# Maximum shift of a host atom, defect formation energy and density of states near the Fermi level across hydrogen interstitials

Below are the maximum shift of a host atom, defect formation energy and density of states near the Fermi level of 14 hydrogen interstitials, each calculated with PBE using Quantum ESPRESSO.

| crystal | crystal structure | defect | max. shift of a host atom (Å) | defect formation energy (eV) | DOS within 0.4 eV of the Fermi level (states/eV per atom) |
|---|---|---|---|---|---|
| Ga2SbAs | R3m | H interstitial, cell of 29 atoms | 0.5 | 1.2 | 0.11 |
| Zn2Pt | antifluorite | H interstitial, cell of 25 atoms | 0.4 | 0.5 | 0.31 |
| BaAlGe | P-6m2 | H interstitial, cell of 25 atoms | 0.2 | -0.7 | 0.44 |
| ZrTiN2 | P4/mmm | H interstitial, cell of 33 atoms | 0.2 | 1.7 | 0.41 |
| ZrN | I4/mmm | H interstitial, −3% biaxial strain in the (001) plane, cell of 33 atoms | 0.1 | 1.7 | 0.30 |
| Zr2HfCN2 | P3m1 | H interstitial, cell of 25 atoms | 0.1 | 1.4 | 0.29 |
| Zr3HfCN3 | R3m | H interstitial, cell of 33 atoms | 0.1 | 1.3 | 0.30 |
| V | bcc | H interstitial, cell of 33 atoms | 0.1 | -0.4 | 1.53 |
| Au | bcc | H interstitial, cell of 33 atoms | 0.1 | 0.9 | 0.28 |
| LaAu2 | Imma | H interstitial, cell of 25 atoms | 0.1 | 0.2 | 0.69 |
| Ta | bcc | H interstitial, cell of 33 atoms | 0.1 | -0.3 | 1.24 |
| NbRu3 | Cu3Au type | H interstitial, cell of 33 atoms | 0.0 | -0.2 | 1.06 |
| Ni | R-3m | H interstitial, +1.6% biaxial strain in the (111) plane, cell of 28 atoms | 0.0 | 0.1 | 1.50 |
| Ti2N | I4_1/amd | H interstitial, cell of 31 atoms | 0.0 | -0.6 | 0.50 |

Averaged over the 4 crystals that contain zirconium, the defect formation energy is 1.5 eV, against 0.1 eV for the rest. As a rule, the defect formation energy is lower where the density of states near the Fermi level is higher, with some exceptions. The H interstitial in Ni and the H interstitial in BaAlGe do not fit the tendency. With 1.50 states/eV per atom against 0.44 states/eV per atom, the H interstitial in Ni has the higher density of states near the Fermi level, while its defect formation energy of 0.1 eV is higher than the -0.7 eV of the H interstitial in BaAlGe.